The following values of formation energy, mean nearest-neighbour distance and band gap for 14 crystals of two elements are calculated, not measured. The calculations used rVV10 as implemented in the unnamed code.

| crystal | structure | formation energy (eV/atom) | mean nearest-neighbour distance (Å) | band gap (eV) |
|---|---|---|---|---|
| CO2 | P4_2/mnm | -1.4400 | 1.1719 | 6.22 |
| BAs | P6_3/mmc | 0.3798 | 1.9610 | 0.00 |
| MgO | Pm-3n | -2.7569 | 1.9877 | 2.57 |
| TiS5 | Cmcm | -0.7155 | 2.2850 | 0.00 |
| HgS | P3_221 | -0.2139 | 2.4318 | 1.14 |
| GeS | Ibam | -0.3064 | 2.4570 | 0.00 |
| PbP | C2/m | 0.1041 | 2.5402 | 0.00 |
| SiTe2 | Ibam | 0.0392 | 2.5671 | 0.00 |
| NiBr2 | R-3m | -0.6660 | 2.5709 | 0.63 |
| WSe2 | Pmn2_1 | -0.3833 | 2.5856 | 0.00 |
| SrO | rock salt | -2.9815 | 2.5960 | 3.24 |
| Bi8S9 | R-3m | -0.4306 | 2.8581 | 0.00 |
| Bi8Se9 | R-3m | -0.3370 | 2.9760 | 0.00 |
| GeTe | NiAs type | -0.0482 | 3.0700 | 0.00 |

Of the crystals listed, BAs has the highest formation energy (0.3798 eV/atom) and SrO the lowest (-2.9815 eV/atom). Crystals with a larger band gap generally have a lower formation energy, though not without exception. Compare HgS and TiS5: the band gap is larger for HgS (1.14 eV as opposed to 0.00 eV), yet the formation energy of HgS is higher, at -0.2139 eV/atom against -0.7155 eV/atom.